## Calculated work function and density of states near the Fermi level for films with (110) faces

Below you'll find 10 films with (110) faces with their work function and density of states near the Fermi level. These are calculated values. The method was PBEsol, run in Quantum ESPRESSO 7.5. The geometries come from an earlier relaxation with PBE. That is not the method behind the values here.

| crystal | crystal structure | film | work function (eV) | DOS within 0.2 eV of the Fermi level (states/eV per atom) |
|---|---|---|---|---|
| MnGa(110) | P4/mmm | 13.4 Å | 4.655 | 0.62 |
| HfAuPd(110) | – | 10 Å, Au at the surface | 4.647 | 0.48 |
| V2CN(110) | P4/mmm | 6.2 Å | 4.084 | 0.90 |
| HfPd2(110) | – | 10 Å, Pd at the surface | 4.412 | 0.55 |
| ZrN(110) | rock salt | 9.7 Å | 2.825 | 0.36 |
| NaBi(110) | P4/mmm | 7.3 Å | 3.815 | 0.92 |
| TaAlRu2(110) | – | 8 Å, Ta at the surface | 5.051 | 0.80 |
| AlRu(110) | – | 8 Å, Al at the surface | 4.776 | 0.88 |
| TaV4(110) | – | 8 Å, V at the surface | 4.287 | 1.45 |
| Ni2SiGe(110) | Pmm2 | 9.1 Å | 4.742 | 0.29 |

In this set, the density of states near the Fermi level doesn't follow the work function in any clear direction. The density of states near the Fermi level ranges from 0.29 states/eV per atom for Ni2SiGe(110) to 1.45 states/eV per atom for TaV4(110). Similar work function doesn't mean similar density of states near the Fermi level here. AlRu(110) and Ni2SiGe(110) have 4.776 eV and 4.742 eV for the first, and 0.88 states/eV per atom and 0.29 states/eV per atom for the second.